Table of Poisson's ratio, elastic constant C13 and transverse speed of sound for crystals of space group P6_3/mmc

Calculated Poisson's ratio, elastic constant C13 and transverse speed of sound of 12 crystals of space group P6_3/mmc. Method PET-MAD-S 1.6, program UPET 0.3.1.

| crystal | Poisson's ratio | C13 (GPa) | transverse speed of sound (km/s) |
|---|---|---|---|
| NaPd2 | 0.32 | 51 | 2.200 |
| BaAgAs | 0.23 | 26 | 2.268 |
| MgHfSi | 0.25 | 62 | 2.946 |
| NaAuTe | 0.35 | 11 | 1.261 |
| Zr2SN2 | 0.34 | 90 | 3.211 |
| Ag | 0.34 | 55 | 1.731 |
| Zr2TiN | 0.26 | 58 | 3.430 |
| NaCuAs | 0.33 | 13 | 1.991 |
| GaInO3 | 0.31 | 135 | 3.564 |
| MoB2 | 0.18 | 128 | 5.294 |
| CaLaSn | 0.24 | 30 | 2.304 |
| LaAl3C3 | 0.18 | 64 | 5.031 |

Mostly, a crystal with a higher transverse speed of sound also has a higher elastic constant C13. An exception is BaAgAs: its transverse speed of sound is higher than that of Ag (2.268 km/s against 1.731 km/s), yet its elastic constant C13 is lower (26 GPa against 55 GPa).